# Nitrogen-doped crystals, calculated maximum atomic spin moment and distance to the site's neighbours

Set: 10 nitrogen-doped crystals. Quantities: maximum atomic spin moment and distance to the site's neighbours. Source: r2SCAN calculations in the unnamed plane-wave code.

```
crystal    crystal structure                     defect  max. spin moment of an atom (μB)  mean distance to neighbours (Å)
MgZnO2                P4/mmm  N-doped, cell of 32 atoms                             0.403                            2.112
Na2SO4                  Fddd  N-doped, cell of 28 atoms                             0.459                            1.559
K6Si2O7               P2_1/c  N-doped, cell of 30 atoms                             0.522                            1.730
Sc2AlGaO6                 Cm  N-doped, cell of 40 atoms                             0.547                            2.072
SrWO4                 I4_1/a  N-doped, cell of 24 atoms                             0.551                            1.854
Mg2ZnO3                P-3m1  N-doped, cell of 54 atoms                             0.618                            2.139
La2MgHfO6             P2_1/c  N-doped, cell of 40 atoms                             0.691                            2.147
MgSb2O6             P4_2/mnm  N-doped, cell of 36 atoms                             0.699                            2.060
PbO2                    Pa-3  N-doped, cell of 48 atoms                             0.889                            2.247
La3Ni2O6              I4/mmm  N-doped, cell of 33 atoms                             1.332                            2.326
```

Top of the range in distance to the site's neighbours: N-doped La3Ni2O6, 2.326 Å. Bottom: N-doped Na2SO4, 1.559 Å. A larger distance to the site's neighbours usually goes with a larger maximum atomic spin moment in this table. Not all pairs follow the trend. N-doped MgZnO2 has a larger distance to the site's neighbours than N-doped SrWO4 (2.112 Å vs. 1.854 Å). Its maximum atomic spin moment is smaller, though: 0.403 μB vs. 0.551 μB.